**Table of electron affinity, ionisation energy and minimum direct gap for films with (11-20) faces that contain arsenic**

The electron affinity, ionisation energy and minimum direct gap given here for 15 films with (11-20) faces that contain arsenic are calculated values (r2SCAN, the unnamed code). Prior to these calculations, the crystal structures were relaxed with PBE.

```
crystal             crystal structure    film  electron affinity (eV)  ionisation energy (eV)  minimum direct gap (eV)
Al2Ga2SbAs3(11-20)                R3m   6.2 Å                    4.80                     5.3                     0.55
Al2AsP(11-20)                     R3m   9.9 Å                    4.56                     5.8                     1.47
GaInAs2(11-20)                    R3m   6.3 Å                    4.53                     5.2                     0.99
AlBAs2(11-20)                     R3m  13.0 Å                    4.49                     5.0                     1.06
In5As4N(11-20)                    R3m   6.3 Å                    4.42                     5.1                     0.84
GaIn3As4(11-20)                   R3m  10.8 Å                    4.19                     5.1                     0.93
In4SbAs3(11-20)                  P3m1  11.1 Å                    4.18                     5.0                     0.86
In2AsP(11-20)                     R3m   8.6 Å                    4.01                     5.3                     1.30
GaInAsN(11-20)                    R3m   3.7 Å                    3.90                     5.4                     1.79
AlGa2In2As5(11-20)                R3m   8.4 Å                    3.89                     5.3                     1.41
Ga2SbAs(11-20)                    R3m   4.2 Å                    3.81                     5.3                     1.75
GaInBAs3(11-20)                  P3m1   3.9 Å                    3.75                     5.6                     1.83
Ga2InSbAs2(11-20)                P3m1   4.3 Å                    3.75                     5.3                     1.81
Ga5AsP4(11-20)                    R3m   3.9 Å                    3.65                     5.8                     2.30
Ga2AsN(11-20)                     R3m   3.6 Å                    3.41                     5.7                     2.51
```

A larger minimum direct gap is mostly accompanied by a smaller electron affinity in this table. Although the minimum direct gap of Al2AsP(11-20) (1.47 eV) is larger than that of In4SbAs3(11-20) (0.86 eV), the electron affinity of Al2AsP(11-20) (4.56 eV) is larger than that of In4SbAs3(11-20) (4.18 eV).